## Table of surface energy, ionisation energy, net spin moment per atom and electron affinity for films with (010) faces

The data set covers 11 films with (010) faces. For each of them the surface energy, ionisation energy, net spin moment per atom and electron affinity were calculated in the unnamed plane-wave code with r2SCAN, and the results are listed in the table.

| crystal | crystal structure | film | surface energy (J/m²) | ionisation energy (eV) | net moment per atom (μB) | electron affinity (eV) |
|---|---|---|---|---|---|---|
| LiCoF4(010) | P2_1/c | 4.8 Å | 0.528 | 8.259 | 0.667 | 7.079 |
| NbNiO4(010) | P2/c | 10.9 Å | 1.266 | 7.961 | 0.173 | 7.911 |
| NiWO4(010) | P2/c | 16.9 Å | 1.110 | 7.880 | 0.333 | 6.093 |
| CuWO4(010) | P2/c | 5.5 Å | 0.401 | 7.049 | 0.167 | 6.472 |
| CrIn2TeO8(010) | Cmmm | 3.4 Å | 0.922 | 6.362 | 0.167 | 6.104 |
| TiRuO4(010) | Cmmm | 6.6 Å | 0.626 | 5.741 | 0.333 | 5.712 |
| HfVO4(010) | Cmmm | 6.6 Å | 0.746 | 5.377 | 0.167 | 5.228 |
| V2Mn2O7(010) | C2/m | 8.5 Å | 0.749 | 5.253 | 0.909 | 4.411 |
| MgVO3(010) | Cmcm | 10.1 Å | 0.877 | 5.218 | 0.200 | 3.631 |
| Ba3IrO6(010) | C2/m | 12.0 Å | 0.768 | 3.895 | 0.300 | 3.415 |
| Nb2Cu3O8(010) | P-1 | 14.4 Å | 2.369 | 3.409 | 0.231 | 3.330 |

The net spin moments per atom do not follow the electron affinities in any clear way across this set.